## Calculated formation energy and minimum optical phonon frequency for crystals that contain selenium

We ran LDA calculations in CP2K on 17 crystals that contain selenium, and what you see in the table are the resulting formation energy and minimum optical phonon frequency.

| crystal | formation energy (eV/atom) | min. optical phonon at Γ (cm⁻¹) |
|---|---|---|
| Ge4Se3S (Imma) | −0.24 | −108.5 |
| Ge3SeS2 (I4/mmm) | −0.29 | −110.5 |
| InTlSe2 (I4/mcm) | −0.48 | 14.6 |
| Sn2TeSeS2 (P3m1) | −0.31 | 26.5 |
| Sb2Te2Se (R-3m) | −0.18 | 50.7 |
| Pb2SeS (P3m1) | −0.40 | 15.7 |
| Sc2TeSe2 (I-4m2) | −1.35 | 29.8 |
| TiMoSeS3 (P3m1) | −1.14 | 28.2 |
| ZnCd3Se4 (Pm) | −0.55 | 32.0 |
| CdSnTeSe (P4mm) | −0.32 | 25.4 |
| GeBi2Se4 (R3m) | −0.25 | 38.4 |
| GeSnSeS (R3m) | −0.35 | 70.5 |
| SnSb2Te2Se2 (R3m) | −0.21 | 40.1 |
| Zn2CdTe2Se (Cm) | −0.46 | 43.9 |
| AgBiSe2 (R-3m) | −0.22 | 74.0 |
| ScAsTe2Se (R3m) | −0.77 | 51.3 |
| Sc2Se3 (P-3m1) | −1.73 | 65.4 |

So here the minimum optical phonon frequency doesn't follow the formation energy in any obvious way. For minimum optical phonon frequency, the two ends are AgBiSe2 at 74.0 cm⁻¹ and Ge3SeS2 at −110.5 cm⁻¹.

One thing to keep in mind when reading the table: the negative phonon frequencies are really imaginary frequencies, and they mean the structure is not stable as it stands.